So far, 8 crystals of space group Fm-3m have been calculated with PBE in CP2K, and their minimum direct gap, density and mean nearest-neighbour distance are listed in the table. As for the mean atomic mass, it is given by the formula rather than computed.

```
crystal,minimum direct gap (eV),density (g/cm³),mean nearest-neighbour distance (Å),mean atomic mass (u)
Sr2ZrHfO6,3.5,6.249,2.24,54
Na2PtI6,0.3,4.623,3.00,111
Sr2LiReO6,1.9,6.144,2.09,46
Cs2LiInCl6,2.6,3.405,2.82,60
Rb2PtI6,0.5,4.798,3.03,125
K2PtI6,0.4,4.559,3.02,115
ScTaGe2O6,1.6,5.978,2.15,47
Cs2PtI6,0.6,4.952,3.06,136
```

Ranking the crystals by mean nearest-neighbour distance gives the same sequence as ranking them by mean atomic mass. Volumes from PBE are usually slightly larger than measured ones, which makes the densities slightly too low.